Crystals of space group P2_1/c: band gaps

Let's look at 9 crystals of space group P2_1/c. We use the unnamed code with HSE06 to calculate their band gaps, and the table sums them up. The geometry comes from another method: we relax each crystal structure with PBEsol before computing anything else. One column is not a calculated result: the mean atomic mass, which we read off the formula.

```
crystal  mean atomic mass (u)  band gap (eV)
RbCOF3                   28.4            8.2
SiO2                     20.0            7.6
MgSiO3                   20.1            6.6
GeO2                     34.9            5.0
TiO2                     26.6            3.8
SnO2                     50.2            2.0
OsAsS                    99.1            1.9
LiBiO3                   52.8            1.9
FeSbTe                  101.7            0.8
```

If we compare any two crystals, the one with the larger band gap most often has the lower mean atomic mass. Compare RbCOF3 with MgSiO3. With 8.2 eV against 6.6 eV, RbCOF3 has the larger band gap, yet its mean atomic mass of 28.4 u comes out higher than the 20.1 u we find for MgSiO3.

The band gap runs from 0.8 eV for FeSbTe up to 8.2 eV for RbCOF3. SiO2 7.6 eV, GeO2 5.0 eV, SnO2 2.0 eV: we swap one element for the next one down its group, and the band gap goes down at every step.